For this report, the maximum gap near the Fermi level and maximum shift of a host atom of 8 point defects in crystals that contain tellurium were calculated with PBE+D3 using CP2K, and the results are collected in the following table.

| crystal | crystal structure | defect | max. gap near the Fermi level (eV) | max. shift of a host atom (Å) |
|---|---|---|---|---|
| InSb3Te6 | – | Te-on-Sb antisite (site 1 of 3), sheet, cell of 20 atoms | 0.35 | 0.09 |
| Sb2TeSe2 | R3m | Te vacancy, +3% biaxial strain in the (0001) plane, cell of 34 atoms | 0.25 | 0.15 |
| Sb2Te2S | P1 | Te-on-S antisite (site 1 of 3), cell of 30 atoms | 0.22 | 0.15 |
| Bi3SbTe6 | – | Te vacancy (site 5 of 6), sheet, cell of 19 atoms | 0.43 | 0.19 |
| Te2Se7 | P1 | Se vacancy (site 5 of 7), cell of 35 atoms | 0.46 | 0.24 |
| TeO2 | P4_32_12 | O vacancy, cell of 23 atoms | 1.31 | 0.31 |
| CdTe | wurtzite | H interstitial, cell of 37 atoms | 0.64 | 0.57 |
| BiSbTe3 | – | Sb vacancy, sheet, cell of 19 atoms | 0.90 | 0.87 |

There is a tendency in the table for a larger maximum shift of a host atom to go together with a larger maximum gap near the Fermi level, even if not every crystal fits it. One exception can be seen when comparing the Te-on-S antisite in Sb2Te2S with the Te-on-Sb antisite in InSb3Te6. Although the Te-on-S antisite in Sb2Te2S has the larger maximum shift of a host atom (0.15 Å against 0.09 Å), its maximum gap near the Fermi level of 0.22 eV is smaller than that of the Te-on-Sb antisite in InSb3Te6, which is 0.35 eV. At 0.87 Å, the maximum shift of a host atom of the Sb vacancy in BiSbTe3 is the largest in the table, whereas the Te-on-Sb antisite in InSb3Te6 has the smallest maximum shift of a host atom, with 0.09 Å.